These 12 crystals of four elements are listed with their density of states near the Fermi level and formation energy, which we calculated with r2SCAN+D3(BJ) in GPAW. No calculation is needed for the mean atomic mass, since the formula fixes it.

```
crystal            mean atomic mass (u)  DOS within 0.2 eV of the Fermi level (states/eV per atom)  formation energy (eV/atom)
TaWTe2S2 (Cm)                       114                                                       0.56                      -0.659
NbMoSe2S2 (P-6m2)                    68                                                       0.54                      -1.031
TaBiP2Cl2 (P-6m2)                    87                                                       0.53                       0.062
Ta2WSe4S2 (P3m1)                    103                                                       0.51                      -0.899
Cu2GeSnO6 (Pmm2)                     41                                                       0.45                      -1.178
ZrTaSnSe6 (P3m1)                     96                                                       0.29                      -0.948
TaWMoS6 (Cm)                         73                                                       0.28                      -1.124
In2B2PN3 (P3m1)                      41                                                       0.24                       0.287
TiPtTe2Se2 (Cm)                     109                                                       0.19                      -0.745
AlB3P2N2 (Cm)                        19                                                       0.16                      -0.386
Nb2PdSe3S3 (Cm)                      69                                                       0.15                      -0.937
InB3P2N2 (Cm)                        30                                                       0.14                      -0.172
```

Sorting by density of states near the Fermi level does not put the formation energy in any recognisable order. With density of states near the Fermi level values of 0.54 states/eV per atom and 0.53 states/eV per atom, NbMoSe2S2 and TaBiP2Cl2 are close. Their formation energies, -1.031 eV/atom and 0.062 eV/atom, are far apart. Split the table: the 4 crystals that contain phosphorus average -0.052 eV/atom in formation energy, the remaining ones -0.940 eV/atom. Calculations of this kind cannot show whether each of these crystals can be made, and some of them exist only on paper.